Calculated minimum direct gap, density and volume per atom of crystals that contain silicon

Listed: minimum direct gap, density and volume per atom of 15 crystals that contain silicon. All values were calculated with PBE in VASP.

| crystal | minimum direct gap (eV) | density (g/cm³) | volume per atom (Å³) |
|---|---|---|---|
| Si3GeSnPbN8 (Pm) | 1.11 | 5.467 | 12.90 |
| Si4SnC5 (Cm) | 1.36 | 4.203 | 11.50 |
| SiSn2CO8 (C2) | 2.50 | 3.925 | 14.30 |
| Si3CO8 (Fmm2) | 5.26 | 1.971 | 15.74 |
| Si5GeN8 (I-4) | 3.68 | 3.839 | 10.05 |
| Os4Si3Ge (R3) | 0.51 | 13.502 | 14.11 |
| Si7Ge (Cmm2) | 0.40 | 2.544 | 21.97 |
| Si7Sn (Pm) | 0.24 | 2.967 | 22.06 |
| Si2SnS6 (C2) | 1.57 | 2.765 | 24.50 |
| HfSi2GeO8 (P2/m) | 1.91 | 6.282 | 9.59 |
| CrSi2 (P6_222) | 0.52 | 5.042 | 11.88 |
| ZrSi2Ge2SnN8 (Pm) | 1.86 | 4.632 | 13.40 |
| NaLiSi2 (Imm2) | 0.28 | 1.348 | 26.51 |
| Si2Sn (Imm2) | 0.68 | 3.854 | 25.11 |
| ScNbSi2O8 (I-4m2) | 3.02 | 4.184 | 10.65 |

The density and the volume per atom tend to move in opposite directions. Against the tendency, the volume per atom of Os4Si3Ge is larger than that of Si5GeN8 (14.11 Å³ against 10.05 Å³), although Os4Si3Ge has the higher density (13.502 g/cm³ against 3.839 g/cm³). Os4Si3Ge has the larger volume per atom but is the denser of the two, because its atoms are heavier on average: 114.7 u against 23.2 u for Si5GeN8. Density is the mean atomic mass divided by the volume per atom, so this accounts for the difference. Si2Sn and Si3CO8 likewise depart from the tendency. The density of Si2Sn is higher (3.854 g/cm³ against 1.971 g/cm³), but its volume per atom, at 25.11 Å³, is larger than the 15.74 Å³ of Si3CO8. The mean atomic mass of Si2Sn is 58.3 u, that of Si3CO8 is 18.7 u. Since density is this mass divided by the volume per atom, the heavier atoms of Si2Sn make it the denser crystal, although its volume per atom is larger. A clear difference in the volume per atom (10.05 Å³ against 25.11 Å³) is found between Si5GeN8 and Si2Sn, despite almost equal densities (3.839 g/cm³ against 3.854 g/cm³).